Below you will find 16 crystals of space group Cmmm with their volume per atom and density, all of them computed with PBEsol in Quantum ESPRESSO 7.5.

```
crystal      volume per atom (Å³)  density (g/cm³)
LiInF4                       12.2            4.493
CrNiF4                       11.5            4.511
NbV3O8                       10.2            5.079
SrCu2O3                      13.0            5.608
K3TaSb2O9                    12.6            6.018
HfNb3Se8                     23.4            6.448
HfSnSe4                      26.3            6.460
ReW2O9                       14.9            6.493
MgCd3Te4                     26.8            6.742
Al4NiRhRu2                   12.9            7.612
BaSrHf2O6                    14.1            8.009
TaNb2P3                      15.9            8.014
HfWO4                        11.9            9.957
Al6CuPt3Ir2                  13.7           12.028
TaV                          15.5           12.424
AlRe2B2                      10.5           13.306
```

The volume per atom ranges from 10.2 Å³ for NbV3O8 to 26.8 Å³ for MgCd3Te4. The density does not follow the volume per atom in any obvious pattern here. In g/cm³, the density is 1.6605 times the mean atomic mass in u, divided by the volume per atom in Å³. The 4 crystals that contain hafnium have a mean volume per atom of 18.9 Å³, the others one of 14.1 Å³.